Surface energy and mean nearest-neighbour distance of films that contain hafnium

The surface energy and mean nearest-neighbour distance given here for 16 films that contain hafnium are results of PET-OMat-S calculations run in UPET.

```
crystal          crystal structure    film  surface energy (J/m²)  mean nearest-neighbour distance (Å)
ZrHf2C3(001)                  Immm  14.7 Å                    3.3                                 2.26
HfTa2NbC4(010)                C2/m   4.8 Å                    3.2                                 2.18
ZrHfCo4Si4(010)               C2/m   5.6 Å                    2.4                                 2.34
HfSi(100)                     Pnma  17.1 Å                    2.3                                 2.58
HfTiSi2(010)                Pmc2_1   5.1 Å                    2.2                                 2.51
HfNbN2(11-20)                P-3m1   4.5 Å                    2.1                                 2.06
HfWN2(11-20)                 P-6m2   4.4 Å                    2.0                                 2.09
ZrHfN2(010)                   C2/m   4.8 Å                    2.0                                 2.09
Hf4Al2CN(11-20)              P-3m1   6.4 Å                    1.9                                 2.27
HfC(001)                 rock salt   9.2 Å                    1.7                                 2.27
HfTi2(110)                    C2/m   8.8 Å                    1.7                                 2.76
Hf4NiP(101)                 P4/mcc   6.0 Å                    1.7                                 2.61
HfMoN2(11-20)                P-6m2  10.8 Å                    1.4                                 2.05
HfIrSi2(100)                Pmn2_1  12.1 Å                    1.4                                 2.53
ZrHf2Ti2N5(010)               Imm2   8.8 Å                    1.1                                 2.14
HfTiCrN3(110)                 I4mm   6.5 Å                    1.0                                 2.07
```

No clear trend links the mean nearest-neighbour distance to the surface energy here.